# Table of surface energy and mean nearest-neighbour distance for films that contain nitrogen

Scope: 7 films that contain nitrogen. Quantities: surface energy and mean nearest-neighbour distance. Method: PET-OMat-S, run in UPET.

\begin{tabular}{lrrrr}
\hline
crystal & crystal structure & film & surface energy (J/m²) & mean nearest-neighbour distance (Å) \\
\hline
LiFeN(11-20) & P6\_3mc & 5.9 Å & 1.3 & 1.84 \\
MgZn2N2(10-11) & P-3m1 & 12.8 Å & 0.9 & 2.08 \\
ZrHf3N4(11-20) & R-3m & 8.0 Å & 2.2 & 2.16 \\
Al3AsPN(11-20) & P3m1 & 7.3 Å & 0.3 & 2.12 \\
Mg3BN3(110) & P4/mmm & 6.5 Å & 0.7 & 1.76 \\
ZrTiN2(110) & P4/mmm & 8.9 Å & 1.0 & 2.14 \\
ScAlN2(11-20) & R-3m & 9.1 Å & 2.5 & 1.99 \\
\hline
\end{tabular}

Sorting by surface energy gives no clear ordering of the mean nearest-neighbour distance. ZrHf3N4(11-20) has the largest mean nearest-neighbour distance in the table, 2.16 Å, and Mg3BN3(110) the smallest, 1.76 Å.